Computed values of density and volume per atom, crystals that contain bromine

We ran PBE calculations in VASP 6.6.1 for 9 crystals that contain bromine. The table gives the resulting density and volume per atom for each of them.

| crystal | structure | density (g/cm³) | volume per atom (Å³) |
|---|---|---|---|
| OsBr | CsCl type | 13.46 | 16.66 |
| HfBr | P4/mmm | 10.51 | 20.41 |
| ZrBr3 | Fm-3m | 6.01 | 22.84 |
| Au2Br | P6/mmm | 11.32 | 23.16 |
| PtBr | wurtzite | 9.30 | 24.56 |
| CaZnBr4 | Cmmm | 3.90 | 30.13 |
| Si2Br | P4_2/mmc | 2.28 | 32.98 |
| Si3Br | Fd-3m | 1.96 | 34.85 |
| TaBr4 | P6/mmm | 4.51 | 36.84 |

The largest volume per atom in the table belongs to TaBr4, with 36.84 Å³, and the smallest to OsBr, with 16.66 Å³. On the whole, a larger volume per atom tends to come with a lower density. An exception: TaBr4 has a volume per atom of 36.84 Å³ and Si2Br one of 32.98 Å³, so the volume per atom of TaBr4 is larger. Even so, the density of TaBr4 (4.51 g/cm³) is higher than that of Si2Br (2.28 g/cm³). Although TaBr4 has the larger volume per atom, it is the denser of the two. The reason is that its atoms are heavier on average: 100.11 u against 45.36 u for Si2Br. Density is mean atomic mass over volume per atom, so the heavier atoms more than make up for the extra room. The volume per atom is almost equal for ZrBr3 (22.84 Å³) and Au2Br (23.16 Å³). Their density differs clearly, with 6.01 g/cm³ against 11.32 g/cm³.